# A table of point defects in crystals that contain calcium with distance to the site's neighbours and change in volume per atom

This table lists 9 point defects in crystals that contain calcium. For each one it gives the distance to the site's neighbours and change in volume per atom. All values were calculated with MACE-MPA-0 in MACE 0.3.16.

```
crystal	crystal structure	defect	mean distance to neighbours (Å)	change in volume (%)
CaSe	rock salt	Cl-doped, cell of 32 atoms	3.041	-1.48
CaRuPb2O6	R-3	Sn-doped, cell of 30 atoms	2.166	-1.10
CaMgSi	Pnma	Y-doped, cell of 24 atoms	3.248	-0.96
CaMg4Hf	P-6m2	16.7% Y	3.509	-0.60
CaF2	fluorite	12.5% Nb	2.372	-0.05
CaMgAsI	Pmm2	Ge-doped, cell of 32 atoms	2.668	-0.02
CaAl2	cubic Laves	25% La	3.361	1.35
SrCaO4	C2	Ba-doped, cell of 54 atoms	2.689	1.99
CaSi	Cmcm	12.5% Sb	2.724	2.80
```

For the change in volume per atom, the two ends are CaSi with 12.5% Sb at 2.80 % and Cl-doped CaSe at −1.48 %. What about the change in volume per atom and the distance to the site's neighbours? In this table I don't see a clear link between them.